For 11 crystals of space group P4/mmm, the maximum zone-centre phonon frequency without LO shift, density and mean nearest-neighbour distance were calculated with SevenNet-l3i5 using SevenNet 0.13.0, and the results are collected below.

\begin{tabular}{lrrr}
\hline
crystal & max. phonon at Γ, no LO shift (cm⁻¹) & density (g/cm³) & mean nearest-neighbour distance (Å) \\
\hline
PdRu & 220.0 & 11.77 & 2.7018 \\
Co7W & 245.5 & 10.82 & 2.5138 \\
Ga4AgPt & 183.1 & 8.18 & 2.6412 \\
BaTaAsO2 & 339.6 & 7.87 & 2.3731 \\
Co5Si3Ge2 & 336.9 & 7.60 & 2.4224 \\
Al4Co15 & 325.0 & 7.44 & 2.4723 \\
Ti2MnFe & 324.5 & 6.55 & 2.5676 \\
La2TiNiO6 & 657.3 & 6.55 & 2.0853 \\
ScInN2 & 471.7 & 6.34 & 2.3023 \\
Ca2ZnCdO4 & 416.8 & 5.10 & 2.3432 \\
Al4NiCu & 388.9 & 4.02 & 2.4654 \\
\hline
\end{tabular}

The maximum zone-centre phonon frequency without LO shift is highest for La2TiNiO6, at 657.3 cm⁻¹, and lowest for Ga4AgPt, at 183.1 cm⁻¹. The mean nearest-neighbour distance is usually smaller where the maximum zone-centre phonon frequency without LO shift is higher. The trend does not hold for PdRu and Ga4AgPt, among others: PdRu has the higher maximum zone-centre phonon frequency without LO shift of the two (220.0 cm⁻¹ against 183.1 cm⁻¹) but a larger mean nearest-neighbour distance (2.7018 Å against 2.6412 Å). For the 3 crystals that contain oxygen, the mean maximum zone-centre phonon frequency without LO shift comes to 471.2 cm⁻¹. The other crystals average 311.9 cm⁻¹.